Calculations with LDA in VASP 6.6.1 gave the degree of spin polarisation near the Fermi level and maximum atomic spin moment shown here. The table contains 10 crystals that contain manganese. Before these calculations, all structures were relaxed with PBEsol. The mean atomic mass is not a result of the calculations. It follows from the formula.

```
crystal    structure  mean atomic mass (u)  degree of spin polarisation (%)  max. spin moment of an atom (μB)
MnAuSb        P4/nmm                 124.6                            25.42                              3.22
BaMn2Sb2      I4/mmm                  98.1                            25.67                              3.12
Mn2GaRh       P4/mmm                  70.6                            26.32                              3.08
Mn2As         P4/nmm                  61.6                            12.48                              2.73
Mn3Ga         I4/mmm                  58.6                            41.19                              2.25
MnAlFeAs        P2_1                  53.2                            31.43                              1.82
Mn3Ga2Fe3       Amm2                  59.0                            32.84                              1.66
MnW             Cmm2                 119.4                            36.89                              1.35
Mn6In2CN      P4/mmm                  58.5                            30.25                              1.26
ZrMnSi2       Pmn2_1                  50.6                            43.58                              0.99
```

The degree of spin polarisation near the Fermi level mostly falls as the maximum atomic spin moment rises. Crystals with a larger maximum atomic spin moment usually show a lower degree of spin polarisation near the Fermi level. Mn3Ga and Mn6In2CN go against this tendency. Mn3Ga has the larger maximum atomic spin moment of the two (2.25 μB against 1.26 μB). Yet its degree of spin polarisation near the Fermi level is higher (41.19 % against 30.25 %). The degree of spin polarisation near the Fermi level ranges from 12.48 % for Mn2As to 43.58 % for ZrMnSi2.